A table of volume per atom and density for crystals that contain nitrogen

The table lists the calculated volume per atom and density of 12 crystals that contain nitrogen, obtained at the PBEsol level with VASP. The average atomic mass came from the formula alone, not from the calculations.

| crystal | structure | volume per atom (Å³) | density (g/cm³) | mean atomic mass (u) |
|---|---|---|---|---|
| Zr4HfAlN6 | Pm | 11.2 | 8.06 | 54.53 |
| CrMo2SiN4 | P-3m1 | 8.9 | 7.67 | 41.00 |
| Nb3VC2N2 | Cm | 10.4 | 7.58 | 47.71 |
| In2PN | Pmc2_1 | 19.9 | 5.72 | 68.66 |
| AlGa2InAs2N2 | P3m1 | 17.6 | 5.41 | 57.39 |
| YAlN2 | I4_1/amd | 11.7 | 5.10 | 35.98 |
| Ti3NO3 | R-3m | 10.7 | 4.57 | 29.37 |
| MgZn3Si4N8 | P1 | 10.4 | 4.45 | 27.80 |
| Sc2AlBN4 | R3m | 9.0 | 4.23 | 22.97 |
| Li16Ta2N8O | R-3 | 9.5 | 3.88 | 22.26 |
| Rb2Ti2Cu2P3N | Fmm2 | 22.3 | 3.73 | 50.07 |
| K6Br3N | Fm-3m | 38.0 | 2.13 | 48.83 |

No crystal in the table exceeded the volume per atom of K6Br3N, which came to 38.0 Å³, and none fell below the 8.9 Å³ of CrMo2SiN4. Where the mean atomic mass was higher, the volume per atom was usually larger too. A counterexample came from CrMo2SiN4 and MgZn3Si4N8: with 41.00 u the mean atomic mass of CrMo2SiN4 was higher than the 27.80 u of MgZn3Si4N8, but its volume per atom of 8.9 Å³ was smaller than 10.4 Å³.